Calculation record: densities of crystals of two elements

Listed below are 13 crystals of two elements with their densities, calculated in VASP 6.6.1 at the RPBE level. The column of mean atomic mass is derived from the formula alone.

```
crystal               mean atomic mass (u)  density (g/cm³)
SiC (zinc blende)                     20.0              3.1
BP (zinc blende)                      20.9              2.9
ScF3 (ReO3 type)                      25.5              2.4
Li2Se (antifluorite)                  31.0              2.7
GaP (zinc blende)                     50.3              3.9
NbC (rock salt)                       52.5              7.6
AlRu (P4/mmm)                         64.0              7.7
InP (wurtzite)                        72.9              4.4
GaSb (wurtzite)                       95.7              5.1
Cu3Au (Cu3Au type)                    96.9             11.5
BaSn2 (P-3m1)                        124.9              5.4
PbSe (rock salt)                     143.1              7.6
Au2Pb (cubic Laves)                  200.4             14.5
```

Crystals with a higher density tend to have a higher mean atomic mass. The tendency does not hold for AlRu compared with BaSn2. Although the density of AlRu is higher, at 7.7 g/cm³ against 5.4 g/cm³, its mean atomic mass of 64.0 u is lower than the 124.9 u of BaSn2. Although the atoms of BaSn2 are heavier than those of AlRu, BaSn2 is the less dense crystal. The reason is the volume per atom, 38.17 Å³ for BaSn2 and 13.76 Å³ for AlRu. Density is mean atomic mass divided by this volume. The density of AlRu, 7.7 g/cm³, is close to that of PbSe, 7.6 g/cm³. Their mean atomic masses differ clearly: 64.0 u against 143.1 u.